The densities of states near the Fermi level of 9 crystals that contain molybdenum were calculated with LDA in FLEUR and are tabulated below. The crystal structures were relaxed beforehand with PBEsol. Unlike the other quantities, the mean atomic mass is taken from the formula rather than calculated.

| crystal | structure | mean atomic mass (u) | DOS within 0.2 eV of the Fermi level (states/eV per atom) |
|---|---|---|---|
| TaNb3Mo2 | P-3m1 | 108.59 | 0.8 |
| AgMo3 | P4/mmm | 98.93 | 0.9 |
| AlCu2Mo | F-43m | 62.51 | 1.1 |
| NbMoN2 | Pmm2 | 54.22 | 0.4 |
| MnFeMo4B4 | P4/m | 53.78 | 0.6 |
| CrMo2N3 | P-6m2 | 47.65 | 0.6 |
| TiMo2N3 | P-6m2 | 46.96 | 0.4 |
| NbCr2MoN4 | P3m1 | 43.61 | 0.5 |
| Li4MoH4 | I4/m | 14.19 | 0.3 |

The mean atomic mass broadly follows the density of states near the Fermi level: crystals whose density of states near the Fermi level is higher mostly have a higher mean atomic mass. AlCu2Mo departs from this: its density of states near the Fermi level is higher than that of TaNb3Mo2 (1.1 states/eV per atom against 0.8 states/eV per atom), yet its mean atomic mass is lower (62.51 u against 108.59 u). A second deviation occurs between CrMo2N3 and NbMoN2, where the higher density of states near the Fermi level belongs to CrMo2N3 (0.6 states/eV per atom against 0.4 states/eV per atom) but the mean atomic mass of CrMo2N3, 47.65 u, is lower than that of NbMoN2, 54.22 u.